## Densities of states near the Fermi level of crystals of two elements

For 17 crystals of two elements, the densities of states near the Fermi level were calculated with r2SCAN in VASP and are given in the table. Structures relaxed beforehand with PBEsol were used. The mean atomic mass is not a calculated result but follows from the formula.

```
crystal    structure  DOS within 0.2 eV of the Fermi level (states/eV per atom)  mean atomic mass (u)
Ag2Au3         P-3m1                                                      0.261                 161.3
PtRu            R-3m                                                      1.329                 148.1
Re3B            Cmcm                                                      0.524                 142.4
TaCu            R-3m                                                      0.709                 122.2
Ru3Sb     Cu3Au type                                                      1.567                 106.2
NbMo            P2/m                                                      0.585                  94.4
CaCd3     Cu3Au type                                                      0.533                  94.3
Nb3V            Pmma                                                      1.349                  82.4
Ge5Sn           Imm2                                                      0.009                  80.3
CoAs2           Pnnm                                                      0.271                  69.6
ZrNi2    cubic Laves                                                      0.924                  69.5
Ti3Sn       P6_3/mmc                                                      0.950                  65.6
FeGe           P2_13                                                      0.755                  64.2
ScZn3       P6_3/mmc                                                      0.428                  60.3
Mn3Zn         I4/mmm                                                      0.735                  57.5
Al2Cu         I4/mmm                                                      0.350                  39.2
TiO             C2/m                                                      0.347                  31.9
```

Sorting by the density of states near the Fermi level does not bring the mean atomic mass into any recognisable order.